### Table of minimum optical phonon frequency and Young's modulus for crystals of space group Cmm2

The minimum optical phonon frequency and Young's modulus of 15 crystals of space group Cmm2 are listed below. They were computed with UPET 0.3.1, using PET-OMat-S.

```
crystal	min. optical phonon at Γ (cm⁻¹)	Young's modulus (GPa)
VIr2RuO8	169.44	263.26
SiGe2SnO8	129.73	297.02
Co7Cu	128.11	216.46
Ni3Rh5	116.28	281.10
Nb2IrWO8	108.69	218.77
HfTi2NbO8	103.09	253.19
Ni3Pd5	86.70	144.92
HfTiTa2O8	84.93	226.78
KEuZn5Pd5	47.99	93.34
MgCd3Se2S2	46.23	44.92
Si5Sn2Pb	45.06	76.80
Nb3W4Mo	43.13	225.87
KEuCu5Pd5	43.11	110.31
TaAgW2	26.00	94.72
Mg3Zn2Hg3Se8	22.90	47.37
```

At the top of the range in minimum optical phonon frequency stands VIr2RuO8, with 169.44 cm⁻¹. At the bottom stands Mg3Zn2Hg3Se8, with 22.90 cm⁻¹. As a tendency, the Young's modulus is higher in crystals whose minimum optical phonon frequency is higher. This does not hold for every pair. MgCd3Se2S2 and TaAgW2 go against this tendency. The minimum optical phonon frequency of MgCd3Se2S2 is higher, 46.23 cm⁻¹ against 26.00 cm⁻¹. Yet its Young's modulus is lower, 44.92 GPa against 94.72 GPa. Nb3W4Mo and KEuCu5Pd5 are close in minimum optical phonon frequency (43.13 cm⁻¹, 43.11 cm⁻¹). They differ clearly in Young's modulus (225.87 GPa, 110.31 GPa). Among the crystals, 5 contain oxygen. Their mean minimum optical phonon frequency is 119.18 cm⁻¹, against 60.55 cm⁻¹ for the rest.